Calculated work function and density of states near the Fermi level of films that contain silicon

So far, 7 films that contain silicon have been calculated with PBEsol in VASP 6.6.1, and their work function and density of states near the Fermi level are listed in the table. The crystal structures used here had been relaxed beforehand with PBE.

| crystal | crystal structure | film | work function (eV) | DOS within 0.2 eV of the Fermi level (states/eV per atom) |
|---|---|---|---|---|
| Ti2SiGe3(100) | C2 | 6.5 Å | 4.33 | 0.68 |
| MnSi(001) | P2_13 | 9.0 Å | 4.34 | 0.58 |
| HfTiSi4(010) | Amm2 | 3.6 Å | 4.58 | 0.97 |
| CoPdSi2(100) | P2_1 | 9.3 Å | 4.68 | 0.45 |
| PdPtSi(110) | half-Heusler | 6.1 Å | 4.96 | 0.23 |
| CoNiSi4(101) | P4/mmm | 9.3 Å | 5.07 | 0.23 |
| SiC(10-10) | NiAs type | 7.5 Å | 6.09 | 0.43 |

Where the work function is larger, the density of states near the Fermi level is usually lower. Against this trend, SiC(10-10) has a larger work function than PdPtSi(110) (6.09 eV and 4.96 eV), but its density of states near the Fermi level of 0.43 states/eV per atom is higher than the 0.23 states/eV per atom of PdPtSi(110).